### Computed values of bulk modulus, minimum optical phonon frequency and density for crystals that contain platinum

Values of bulk modulus, minimum optical phonon frequency and density are given for 12 crystals that contain platinum. All were obtained from PET-OMat-S calculations performed with UPET 0.3.1.

| crystal | structure | bulk modulus (GPa) | min. optical phonon at Γ (cm⁻¹) | density (g/cm³) |
|---|---|---|---|---|
| Pt5B4 | P6_3/mmc | 233.89 | -37.0 | 15.864 |
| Mg2Hg3Pt3 | Pm | 44.72 | 31.1 | 13.216 |
| Zn3Ga2Pt3 | Pm | 122.41 | 45.6 | 12.541 |
| Zn3Pt3Sn2 | Pm | 91.45 | 48.6 | 11.925 |
| AuPtSn2 | P-3m1 | 90.51 | 54.4 | 11.778 |
| CuAuPtRu | Pmm2 | 181.71 | 74.1 | 15.463 |
| CrNiPdPt | Cmmm | 174.09 | 75.7 | 12.742 |
| CoNi3PdPt3 | Pmm2 | 198.62 | 82.1 | 14.408 |
| MnFeNi3Pt3 | Pmm2 | 139.11 | 87.0 | 13.731 |
| MnFe2Ni8Pt | Pmm2 | 168.66 | 94.0 | 9.939 |
| PtRh7 | Fmm2 | 252.59 | 108.2 | 13.276 |
| NiPt3 | Cu3Au type | 223.62 | 110.4 | 18.411 |

Of the crystals listed, PtRh7 has the highest bulk modulus (252.59 GPa) and Mg2Hg3Pt3 the lowest (44.72 GPa). Where the bulk modulus is higher, the density is mostly higher too. MnFe2Ni8Pt departs from this tendency: its bulk modulus is higher than that of Mg2Hg3Pt3 (168.66 GPa against 44.72 GPa), yet its density is lower (9.939 g/cm³ against 13.216 g/cm³). PtRh7 and CuAuPtRu also run counter to the tendency. Although PtRh7 has the higher bulk modulus, at 252.59 GPa compared with 181.71 GPa, its density of 13.276 g/cm³ is lower than the 15.463 g/cm³ of CuAuPtRu. Where a phonon frequency in the table is negative, the frequency is imaginary. This signifies that the structure is not stable in the form shown.